We consider here 9 point defects in crystals that contain silicon, whose distance to the site's neighbours and change in volume per atom were computed with SevenNet-0 in SevenNet and are listed in the table that follows.

| crystal | crystal structure | defect | mean distance to neighbours (Å) | change in volume (%) |
|---|---|---|---|---|
| SiGeSn2 | P-4m2 | Co-doped, cell of 32 atoms | 2.4774 | -0.8 |
| Ti3Ta2Si3 | Ama2 | As-doped, cell of 32 atoms | 2.7748 | 0.2 |
| Si7Ge | R3m | Al-doped, cell of 32 atoms | 2.4419 | 0.4 |
| Ru4Si3Ge | R3 | In-doped, cell of 32 atoms | 2.8411 | 1.2 |
| Ca3LaSi8 | P-4m2 | 12.5% Al | 2.4488 | 1.2 |
| Si4SnC5 | R3m | Ga-doped, cell of 30 atoms | 2.0483 | 1.2 |
| Si4GeSnC4 | I-4 | Pb-doped, cell of 40 atoms | 2.6144 | 1.9 |
| SiO2 | I-42d | Ga-doped, cell of 48 atoms | 1.8304 | 2.4 |
| CoSi | CsCl type | In-doped, cell of 32 atoms | 2.7026 | 7.0 |

At 2.8411 Å, the distance to the site's neighbours of In-doped Ru4Si3Ge is the largest in the table, whereas that of Ga-doped SiO2, at 1.8304 Å, is the smallest. As far as these crystals are concerned, the change in volume per atom and the distance to the site's neighbours seem to vary independently.